Calculated defect formation energy and gap between filled and empty levels of point defects in crystals that contain cadmium

For 12 point defects in crystals that contain cadmium I calculated the defect formation energy and gap between filled and empty levels with PBE, using VASP 6.6.1, and the following table sets out the results.

| crystal | crystal structure | defect | defect formation energy (eV) | gap between filled and empty levels (eV) |
|---|---|---|---|---|
| CdSnF6 | R-3 | Sn interstitial, cell of 33 atoms | 0.4 | 1.83 |
| Mg2ZnCdTe4 | P1 | Mg-on-Zn antisite (site 2 of 2), cell of 32 atoms | -0.9 | 1.48 |
| MgCdTe2 | R3m | Te-on-Mg antisite, cell of 28 atoms | 3.0 | 0.82 |
| Zn3CdTe2SeS | Cm | Se-on-Te antisite, cell of 32 atoms | -0.5 | 0.63 |
| MgCd3HgTe5 | Imm2 | Te-on-Cd antisite (site 2 of 3), cell of 30 atoms | 2.1 | 0.56 |
| ZnCdTe2 | P-4m2 | Te-on-Cd antisite, cell of 32 atoms | 2.2 | 0.55 |
| Cd8TeSe3S4 | Pm | S-on-Se antisite (site 3 of 3), cell of 32 atoms | 0.0 | 0.16 |
| MgZn2Cd3S6 | Cm | S-on-Cd antisite (site 3 of 3), cell of 24 atoms | 3.7 | 0.04 |
| CdPbTeSe | R3m | Pb vacancy, −0.5% biaxial strain in the (0001) plane, cell of 27 atoms | 1.6 | 0.00 |
| MgCdSeS | R3m | H interstitial, cell of 29 atoms | 1.8 | 0.00 |
| CdHgSeS | R3m | S-on-Se antisite, cell of 28 atoms | 0.1 | 0.00 |
| Mg2Zn2CdO5 | R3m | H interstitial, cell of 31 atoms | 0.2 | 0.00 |

In this set, the defect formation energy and the gap between filled and empty levels appear to vary independently of each other. The mean gap between filled and empty levels is 0.16 eV for the 5 crystals that contain selenium and 0.75 eV for all others. The defects are neutral, and their energies are for atoms exchanged with the pure elements.